**Computed values of minimum direct gaps for crystals of space group Cmc2_1**

Calculations with HSE06@PBE in GPAW were carried out for 7 crystals of space group Cmc2_1, and the resulting minimum direct gaps are tabulated below. The calculations were performed on structures previously relaxed with PBE. It should be kept in mind that the mean atomic mass depends only on the formula and is not a computed result.

```
crystal   minimum direct gap (eV)  mean atomic mass (u)
Al2InP3                     2.650                    44
HfGeTe4                     1.026                   127
LaTaN2F2                    4.239                    64
TaGaO4                      3.934                    52
LaTaO4                      5.474                    64
Zn3SO2                      2.681                    43
Ga2InN3                     1.929                    49
```

For the crystals listed here, the minimum direct gap cannot be predicted from the mean atomic mass in any clear way. Averaged over the 3 crystals that contain tantalum, the minimum direct gap comes to 4.549 eV, against 2.071 eV for the crystals that do not.